For 6 hydrogen interstitials, the table gives the maximum atomic spin moment and maximum gap near the Fermi level. The calculations used LDA as implemented in CP2K. The structures used here had been relaxed with PBE.

```
crystal	crystal structure	defect	max. spin moment of an atom (μB)	max. gap near the Fermi level (eV)
NaH	I4/mmm	H interstitial, +1% biaxial strain in the (001) plane, cell of 33 atoms	0.220	2.383
ZnAl2O4	spinel	H interstitial, cell of 29 atoms	0.422	1.331
AlN	wurtzite	H interstitial, cell of 49 atoms	0.512	3.399
TlBr	rock salt	H interstitial, cell of 33 atoms	0.537	0.904
GeC7	P-43m	H interstitial, cell of 65 atoms	0.593	1.188
RbMnF3	cubic perovskite	H interstitial, cell of 31 atoms	4.784	1.055
```

In general, a larger maximum atomic spin moment goes with a smaller maximum gap near the Fermi level, with some exceptions. The H interstitial in AlN and the H interstitial in NaH go against this tendency. The maximum atomic spin moment of the H interstitial in AlN is larger (0.512 μB against 0.220 μB), yet its maximum gap near the Fermi level is larger (3.399 eV against 2.383 eV). The maximum gap near the Fermi level ranges from 0.904 eV for the H interstitial in TlBr to 3.399 eV for the H interstitial in AlN.